The values in the table were obtained from vdW-DF-cx calculations in SIESTA 5.4.2 and cover the effective hole mass and band gap of 11 crystals that contain aluminium. The crystal structures had been relaxed beforehand with r2SCAN.

<table>
<tr><th>crystal</th><th>hole mass (mₑ)</th><th>band gap (eV)</th></tr>
<tr><td>Al2BN3 (P3m1)</td><td>0.803</td><td>4.416</td></tr>
<tr><td>YAlO3 (Imma)</td><td>0.985</td><td>4.319</td></tr>
<tr><td>LuSc2AlO6 (P-6m2)</td><td>1.148</td><td>3.381</td></tr>
<tr><td>Al5AsP4 (Imm2)</td><td>0.450</td><td>1.372</td></tr>
<tr><td>Sc3Al2InN6 (Cm)</td><td>0.602</td><td>1.226</td></tr>
<tr><td>ScAlN2 (Cm)</td><td>0.466</td><td>0.729</td></tr>
<tr><td>Al2GaInSbP3 (P1)</td><td>0.229</td><td>0.722</td></tr>
<tr><td>AlIn2As2P (Cm)</td><td>0.127</td><td>0.691</td></tr>
<tr><td>Al3SbAs2 (P3m1)</td><td>0.278</td><td>0.630</td></tr>
<tr><td>AlAu2BiO4 (P-3m1)</td><td>0.459</td><td>0.453</td></tr>
<tr><td>Al2GaInSbAs3 (P1)</td><td>0.120</td><td>0.448</td></tr>
</table>

The effective hole mass and the band gap mostly rose together: crystals with a larger effective hole mass generally showed a larger band gap. Against this tendency, AlAu2BiO4 had a larger effective hole mass than Al2GaInSbP3 (0.459 mₑ against 0.229 mₑ) but a band gap that was smaller (0.453 eV against 0.722 eV). Another exception was found for LuSc2AlO6 and Al2BN3. Although the effective hole mass of LuSc2AlO6 was larger (1.148 mₑ, compared with 0.803 mₑ for Al2BN3), its band gap of 3.381 eV was smaller than the 4.416 eV of Al2BN3. The largest band gap in the table was found for Al2BN3 (4.416 eV), the smallest band gap for Al2GaInSbAs3 (0.448 eV). Splitting the table gave a mean band gap of 0.600 eV for the 3 crystals that contain antimony and of 2.073 eV for the rest.